This brief collects calculated values of formation energy and volume per atom for 7 crystals of space group Pmmn. All calculations were done with SevenNet-l3i5+D3(BJ) in SevenNet.

| crystal | formation energy (eV/atom) | volume per atom (Å³) |
|---|---|---|
| ZrHfSe4 | −1.10 | 23.5 |
| ZrHfS4 | −1.48 | 20.3 |
| WMoS4 | −0.99 | 17.4 |
| Nb2O5 | −2.50 | 14.5 |
| CsNa2BO3 | −2.04 | 14.4 |
| Ta2O5 | −2.82 | 14.0 |
| ZrHfO4 | −3.48 | 11.3 |

The volume per atom is largest for ZrHfSe4 and smallest for ZrHfO4, with values of 23.5 Å³ and 11.3 Å³. As a rule, the volume per atom is larger where the formation energy is higher, though the trend is not strict. One exception is WMoS4. Its formation energy of −0.99 eV/atom is higher than the −1.10 eV/atom of ZrHfSe4, but its volume per atom, 17.4 Å³, is smaller than that of ZrHfSe4, 23.5 Å³. Replacing one element by the next in its group raises the volume per atom every time in this series: ZrHfO4 11.3 Å³, ZrHfS4 20.3 Å³, ZrHfSe4 23.5 Å³. On average, the volume per atom is 13.6 Å³ for the 4 crystals that contain oxygen, and 20.4 Å³ for the rest.